The table below lists the electron affinity, minimum direct gap and ionisation energy of 14 films that contain oxygen. I calculate all values with PBEsol in GPAW 26.7.0. The structures come from an earlier relaxation with LDA, not with the method used here.

```
crystal	crystal structure	film	electron affinity (eV)	minimum direct gap (eV)	ionisation energy (eV)
GeO2(0001)	P3_221	9.4 Å	4.90	3.09	8.0
SiO2(001)	P4_32_12	15.5 Å	3.99	3.96	7.9
ZrTiO4(100)	I-4m2	3.9 Å	3.64	3.85	7.2
SiSe2O6(010)	P2_1/c	6.5 Å	4.48	2.54	7.0
Ta2O5(110)	Cmmm	11.0 Å	4.13	2.84	6.5
Si2N2O(010)	Cmc2_1	11.0 Å	3.11	3.32	6.4
Mg2ZnO3(10-10)	P-3m1	5.1 Å	3.92	1.94	5.9
LiGaO2(11-20)	R-3m	7.2 Å	3.19	2.61	5.8
ZrHfO4(110)	I4_1/a	7.1 Å	2.22	3.56	5.7
TiO2(001)	P4_2/mnm	4.4 Å	3.85	1.53	5.3
HfO2(001)	rutile	8.0 Å	1.92	3.27	5.2
YBiTeO2(100)	I4mm	3.9 Å	2.75	1.75	4.5
ScInCu2O4(010)	C2/m	8.1 Å	3.48	0.83	4.3
SrO(110)	rock salt	9.0 Å	1.36	1.71	3.1
```

As a rule, though not a strict one, a crystal with a higher ionisation energy also has a larger minimum direct gap. SiSe2O6(010) and ZrHfO4(110) go against this: SiSe2O6(010) has the higher ionisation energy (7.0 eV against 5.7 eV), yet its minimum direct gap is smaller, 2.54 eV against 3.56 eV.